Calculations with LDA in GPAW give the minimum direct gap and effective electron mass of the 6 crystals that contain zirconium listed in the table below. A word on the structures: they were relaxed with PBEsol before the calculations reported here. One column stands apart: the mean atomic mass is fixed by the formula and is not a result of the calculations.

| crystal | structure | minimum direct gap (eV) | electron mass (mₑ) | mean atomic mass (u) |
|---|---|---|---|---|
| ZrSiGe4N8 | R3m | 1.857 | 0.3 | 37 |
| ZrHfPb2O6 | P4mm | 2.340 | 0.3 | 78 |
| ZrSnPb2O6 | P4mm | 2.450 | 0.3 | 72 |
| Sr2ZrSnO6 | I4/m | 4.043 | 0.5 | 48 |
| BaZr2PbO6 | Pmm2 | 3.514 | 0.7 | 62 |
| Zr2SiGeO8 | I-4 | 4.172 | 1.6 | 34 |

A larger minimum direct gap mostly goes together with a larger effective electron mass in this table, although some crystals depart from this. Sr2ZrSnO6 is an exception: its minimum direct gap is larger than that of BaZr2PbO6 (4.043 eV against 3.514 eV), yet its effective electron mass is smaller, 0.5 mₑ against 0.7 mₑ.